**Sulfur vacancies: calculated outward shift of the neighbours and maximum shift of a host atom**

Listed below are 13 sulfur vacancies together with their outward shift of the neighbours and maximum shift of a host atom. These quantities were computed at the PBE level, and VASP 6.6.1 was used for all calculations.

| crystal | crystal structure | defect | mean outward shift of neighbours (Å) | max. shift of a host atom (Å) |
|---|---|---|---|---|
| Si2TeS3 | C2 | S vacancy (site 1 of 2), cell of 35 atoms | -0.374 | 0.6 |
| ScVSi2S2 | P4mm | S vacancy (next to 4 Sc and 1 V), cell of 23 atoms | 0.053 | 0.1 |
| Mg2SeS | F-43m | S vacancy, cell of 31 atoms | -0.130 | 0.3 |
| ZnS | wurtzite | S vacancy, cell of 35 atoms | -0.202 | 0.6 |
| Co3S4 | Fd-3m | S vacancy, cell of 27 atoms | 0.154 | 0.2 |
| La3AgGeS7 | P6_3 | S vacancy (site 3 of 3), cell of 23 atoms | -0.396 | 0.4 |
| Hf2CS | R-3m | S vacancy, cell of 27 atoms | -0.026 | 0.0 |
| MgZn2CdS4 | P3m1 | S vacancy (next to 1 Cd and 3 Zn), cell of 31 atoms | -0.097 | 0.9 |
| Mg8TeSe3S4 | P3m1 | S vacancy (site 3 of 4), cell of 47 atoms | -0.172 | 0.3 |
| Ni3Sn2S2 | R-3m | S vacancy, cell of 27 atoms | -0.028 | 0.2 |
| MgCdS2 | P3m1 | S vacancy (next to 3 Cd and 1 Mg), cell of 35 atoms | -0.102 | 1.1 |
| ReTeS | F-43m | S vacancy, cell of 23 atoms | -0.025 | 0.1 |
| Sb4Te3S3 | – | S vacancy (3-fold site), sheet, cell of 19 atoms | -0.055 | 0.2 |

The smallest maximum shift of a host atom is obtained for the S vacancy in Hf2CS, with 0.0 Å, and the largest for the S vacancy in MgCdS2, with 1.1 Å. On the whole, crystals with a larger outward shift of the neighbours are found to have a smaller maximum shift of a host atom. An exception is found for the S vacancy in MgCdS2 and the S vacancy in La3AgGeS7. The outward shift of the neighbours of the S vacancy in MgCdS2 is larger (-0.102 Å against -0.396 Å), yet its maximum shift of a host atom is larger (1.1 Å against 0.4 Å). The mean maximum shift of a host atom amounts to 0.7 Å for the 4 crystals that contain magnesium and to 0.3 Å for the others.